For 18 crystals that contain nickel, the transverse speed of sound and elastic constant C44 below were computed with EAM using LAMMPS. Mean atomic mass comes from the formula, not from the calculations.

```
crystal              transverse speed of sound (km/s)  mean atomic mass (u)  C44 (GPa)
Fe2Co3Ni3 (P4mm)                                 2.65                  58.1        107
Fe2Co5Ni (P4/mmm)                                2.50                  58.1        104
Co3Ni2Pt (I4_1/amd)                              2.30                  81.5        100
Co5NiCu2 (P4/mmm)                                2.71                  60.1         99
CoNiPt (P4/nmm)                                  1.98                 104.2         93
Fe2NiPt (I4/mmm)                                 1.87                  91.4         89
CoNi2Pd (P4/mmm)                                 2.40                  70.7         84
FeNiPd2 (P4/mmm)                                 2.22                  81.8         82
Ni4Pt (R-3m)                                     2.34                  86.0         61
CoNiPt2 (P3m1)                                   1.94                 126.9         60
Zr2Co3Ni (R-3m)                                  2.77                  69.7         59
FeCoNi2 (P-3m1)                                  2.72                  58.0         58
FeNiPt2 (P3m1)                                   1.82                 126.2         55
Co6NiAg (P-6m2)                                  2.46                  65.0         54
Co2NiPt (R3m)                                    2.12                  92.9         54
Fe3Ni3Pt (R3m)                                   2.10                  77.0         45
Al5Ni (P4/mmm)                                   3.02                  32.3         36
Al2Ni5Pt (R-3m)                                  2.04                  67.8         35
```

Of all entries, Fe2Co3Ni3 has the highest elastic constant C44, at 107 GPa, while Al2Ni5Pt has the lowest, at 35 GPa. In this table, elastic constant C44 and transverse speed of sound show no clear relation. With elastic constant C44 55 GPa for FeNiPt2 and 54 GPa for Co6NiAg, the two are close, yet their transverse speeds of sound differ clearly: 1.82 km/s against 2.46 km/s.